# Crystals that contain manganese compared by Fermi velocity, density of states near the Fermi level and degree of spin polarisation near the Fermi level

We calculated the Fermi velocity, density of states near the Fermi level and degree of spin polarisation near the Fermi level of 6 crystals that contain manganese with BLYP, running the calculations in SIESTA. The table gathers the results. The structures used here were relaxed beforehand with PBEsol, another method. The mean atomic mass in the table is not a result of the calculations. It follows directly from the chemical formula.

| crystal | mean Fermi velocity (×10⁵ m/s) | mean atomic mass (u) | DOS within 0.2 eV of the Fermi level (states/eV per atom) | degree of spin polarisation (%) |
|---|---|---|---|---|
| MnNi2Sn (Heusler) | 4.39 | 73 | 0.652 | 29.60 |
| Mn2CoNi (P4/mmm) | 2.55 | 57 | 0.846 | 41.74 |
| V2MnFe (P4/mmm) | 2.61 | 53 | 0.940 | 44.58 |
| MnCoNiPd (Pmm2) | 2.80 | 70 | 0.801 | 48.82 |
| MnIr (CsCl type) | 3.39 | 124 | 0.863 | 79.82 |
| MnAl (CsCl type) | 2.72 | 41 | 0.999 | 82.33 |

A crystal with a higher density of states near the Fermi level will, more often than not, also have a higher degree of spin polarisation near the Fermi level. Not every pair follows this rule. Mn2CoNi has a higher density of states near the Fermi level than MnCoNiPd (0.846 states/eV per atom against 0.801 states/eV per atom), yet its degree of spin polarisation near the Fermi level is lower: 41.74 % against 48.82 %. Splitting the table helps here. Crystals that contain nickel, 3 in all, average 40.05 % in degree of spin polarisation near the Fermi level, and the rest average 68.91 %.